This report covers 9 point defects in crystals that contain oxygen. For each of them I calculated the distance to the site's neighbours, maximum gap near the Fermi level and change in volume per atom with HISS+SOC in the unnamed plane-wave code, and the table gives the values.

```
crystal,crystal structure,defect,mean distance to neighbours (Å),max. gap near the Fermi level (eV),change in volume (%)
BaMg2P2O8,R-3,12.5% As,1.67,8.23,1.0
LaAsO4,I4_1/a,"P-doped, cell of 60 atoms",1.54,7.46,-0.7
ZnAl2O4,spinel,12.5% Se,2.13,4.60,1.9
Ta2O5,Cmmm,8.33% Bi,2.04,4.37,0.9
BaTiO3,P4mm,"Sr-doped, cell of 40 atoms",2.78,4.12,-1.1
MgBi2O6,P4_2/mnm,6.25% As,1.85,2.36,-1.7
La2Zn2SbAsO2,P4mm,"Cd-doped, cell of 32 atoms",2.86,1.00,1.1
Bi2SeO2,I4/mmm,12.5% Te,3.56,0.80,1.3
Bi2TeO2,I4/mmm,25% Sb,2.10,0.43,1.6
```

Broadly, a crystal with a larger distance to the site's neighbours has a smaller maximum gap near the Fermi level in these results. The trend does not hold for ZnAl2O4 with 12.5% Se and MgBi2O6 with 6.25% As. Although the distance to the site's neighbours of ZnAl2O4 with 12.5% Se is larger (2.13 Å compared with 1.85 Å), its maximum gap near the Fermi level of 4.60 eV is larger than the 2.36 eV of MgBi2O6 with 6.25% As.

I split the table: the mean maximum gap near the Fermi level is 1.20 eV for the 3 crystals that contain bismuth and 4.96 eV for the remaining ones. Although ZnAl2O4 with 12.5% Se (2.13 Å) and Bi2TeO2 with 25% Sb (2.10 Å) are nearly equal in distance to the site's neighbours, they differ clearly in maximum gap near the Fermi level, with 4.60 eV and 0.43 eV respectively. The maximum gap near the Fermi level ranges from 0.43 eV for Bi2TeO2 with 25% Sb to 8.23 eV for BaMg2P2O8 with 12.5% As.